### Table of Debye temperature, Poisson's ratio, density and shear modulus for crystals of three elements

Calculated Debye temperature, Poisson's ratio, density and shear modulus (method PBEsol, code unnamed) are tabulated for 6 crystals of three elements.

```
crystal                elastic Debye temperature (K)  Poisson's ratio  density (g/cm³)  shear modulus (GPa)
ZnGaAu (half-Heusler)                            131           0.4478            10.12                   10
ZrTiO4 (P6_3mc)                                  299           0.4219             2.07                   15
CdAsP (I2_12_12_1)                               250           0.2867             5.24                   24
ZnGeP2 (P-4m2)                                   424           0.2481             4.22                   51
WSiC2 (P-4m2)                                    436           0.3516             8.38                   73
TaAlFe2 (Heusler)                                532           0.2423            10.63                  149
```

TaAlFe2 marks the upper end of the shear modulus range with 149 GPa, and ZnGaAu the lower end with 10 GPa. Crystals with a higher Debye temperature tend to have a higher shear modulus as well. ZrTiO4 and CdAsP do not follow this: ZrTiO4 has the higher Debye temperature (299 K against 250 K), but its shear modulus is lower (15 GPa against 24 GPa).